Data set: Fermi velocities of crystals of two elements

We calculate the Fermi velocities of 11 crystals of two elements with revPBE, running VASP 6.6.1, and collect the results in this table. We take the crystal structures from relaxations carried out with PBE. Unlike the other columns, the mean atomic mass follows from the formula rather than from the calculations.

| crystal | structure | mean atomic mass (u) | mean Fermi velocity (×10⁵ m/s) |
|---|---|---|---|
| Co3Rh | P-6m2 | 69.9 | 3.2 |
| Fe3Pt | Cu3Au type | 90.7 | 2.9 |
| Co3Rh | Cu3Au type | 69.9 | 2.8 |
| VO2 | fluorite | 27.6 | 1.4 |
| NiCu | R-3m | 61.1 | 3.3 |
| InSb | I-4m2 | 118.3 | 11.5 |
| Ni2Pd | P-3m1 | 74.6 | 2.5 |
| Ru3Mo | P-6m2 | 99.8 | 4.7 |
| FeNi3 | Cu3Au type | 58.0 | 3.2 |
| WMo3 | P4/mmm | 117.9 | 4.7 |
| FeNi | C2/m | 57.3 | 2.8 |

As a rule, though not without exceptions, the Fermi velocity is higher where the mean atomic mass is higher. Ni2Pd and FeNi3 run against this tendency: Ni2Pd has the higher mean atomic mass (74.6 u against 58.0 u), yet its Fermi velocity is lower (2.5 ×10⁵ m/s against 3.2 ×10⁵ m/s). Nearly equal mean atomic masses (118.3 u for InSb, 117.9 u for WMo3) go with clearly different Fermi velocities (11.5 ×10⁵ m/s and 4.7 ×10⁵ m/s). The table's highest Fermi velocity belongs to InSb (11.5 ×10⁵ m/s), its lowest to VO2 (1.4 ×10⁵ m/s).